The table below gives the maximum atomic spin moment and maximum gap near the Fermi level of 14 point defects in crystals that contain cadmium, as calculated with r2SCAN in the unnamed plane-wave code. The crystal structures had previously been relaxed with PBE, and these calculations were made on the relaxed structures.

```json
[
  {"crystal": "Zn5CdO6", "crystal structure": "P3m1", "defect": "Cu-doped, cell of 36 atoms", "max. spin moment of an atom (μB)": 0.632, "max. gap near the Fermi level (eV)": 0.29},
  {"crystal": "GaInCdSe4", "crystal structure": "I-4", "defect": "Pb-doped, cell of 35 atoms", "max. spin moment of an atom (μB)": 0.137, "max. gap near the Fermi level (eV)": 0.56},
  {"crystal": "ZnCdO2", "crystal structure": "P-4m2", "defect": "Zn vacancy, cell of 31 atoms", "max. spin moment of an atom (μB)": 0.228, "max. gap near the Fermi level (eV)": 0.60},
  {"crystal": "Cd2SnO4", "crystal structure": "Pbam", "defect": "Cd vacancy, cell of 27 atoms", "max. spin moment of an atom (μB)": 0.279, "max. gap near the Fermi level (eV)": 0.73},
  {"crystal": "Zn3CdO4", "crystal structure": "Cm", "defect": "Cd vacancy (site 2 of 2), cell of 31 atoms", "max. spin moment of an atom (μB)": 0.406, "max. gap near the Fermi level (eV)": 0.82},
  {"crystal": "MgZnCdO3", "crystal structure": "P3m1", "defect": "Cu-doped, cell of 24 atoms", "max. spin moment of an atom (μB)": 0.660, "max. gap near the Fermi level (eV)": 0.94},
  {"crystal": "MnCd2S3", "crystal structure": "P3m1", "defect": "P-doped, cell of 24 atoms", "max. spin moment of an atom (μB)": 4.212, "max. gap near the Fermi level (eV)": 0.98},
  {"crystal": "MgZnCd2S2O2", "crystal structure": "Amm2", "defect": "P-doped, cell of 32 atoms", "max. spin moment of an atom (μB)": 0.253, "max. gap near the Fermi level (eV)": 1.00},
  {"crystal": "Zn6CdO7", "crystal structure": "C2/m", "defect": "Zn vacancy (site 2 of 3), cell of 41 atoms", "max. spin moment of an atom (μB)": 0.133, "max. gap near the Fermi level (eV)": 1.14},
  {"crystal": "MgZn4CdO6", "crystal structure": "Cm", "defect": "Zn vacancy (site 3 of 4), cell of 35 atoms", "max. spin moment of an atom (μB)": 0.330, "max. gap near the Fermi level (eV)": 1.31},
  {"crystal": "Li2Mn3CdO8", "crystal structure": "R-3m", "defect": "Li vacancy, cell of 27 atoms", "max. spin moment of an atom (μB)": 2.585, "max. gap near the Fermi level (eV)": 1.61},
  {"crystal": "CdSO4", "crystal structure": "Pmn2_1", "defect": "Cu-doped, cell of 24 atoms", "max. spin moment of an atom (μB)": 0.703, "max. gap near the Fermi level (eV)": 2.17},
  {"crystal": "NbVZnCdO7", "crystal structure": "P1", "defect": "Bi-doped, cell of 44 atoms", "max. spin moment of an atom (μB)": 0.390, "max. gap near the Fermi level (eV)": 2.62},
  {"crystal": "CdSnF6", "crystal structure": "R-3", "defect": "Sb-doped, +3% biaxial strain in the (0001) plane, cell of 32 atoms", "max. spin moment of an atom (μB)": 0.163, "max. gap near the Fermi level (eV)": 3.38}
]
```

The values of maximum gap near the Fermi level lie between 0.29 eV, found for Cu-doped Zn5CdO6, and 3.38 eV, found for Sb-doped CdSnF6. Comparison of the maximum gap near the Fermi level with the maximum atomic spin moment reveals no consistent tendency in either direction.